We calculated band gaps for 12 crystals that contain nitrogen with G0W0@HSE06, using VASP 6.6.1. The table gives the results. The underlying structures come from a prior relaxation with r2SCAN. Mean atomic masses follow from the chemical formulas and are not results of the calculations.

```
crystal,structure,mean atomic mass (u),band gap (eV)
AlN,wurtzite,20.5,6.332
GaAl3N4,P6_3mc,25.8,5.604
Sc2AlGaN4,I-4,30.3,4.219
GaAlN2,Pmc2_1,31.2,4.967
Sc2AlInN4,Cm,36.0,2.714
Ge2PN3,P2_1,36.4,1.998
ZnGa2GeN4,I-42m,41.7,3.406
YSc2InN4,Cm,43.7,2.153
SrZrN2,R-3m,51.7,1.087
MgHfN2,P3m1,57.7,3.811
MgWN2,P6_3/mmc,59.0,1.768
ZrPbN2,R-3m,81.6,0.425
```

The largest band gap is found for AlN and the smallest band gap for ZrPbN2, at 6.332 eV and 0.425 eV. A higher mean atomic mass generally goes with a smaller band gap in this set. MgHfN2 departs from this. Its mean atomic mass is higher than that of Ge2PN3 (57.7 u against 36.4 u), yet its band gap is larger (3.811 eV against 1.998 eV). Of the crystals listed, 5 contain aluminium. Their mean band gap is 4.767 eV, compared with 2.093 eV for the others.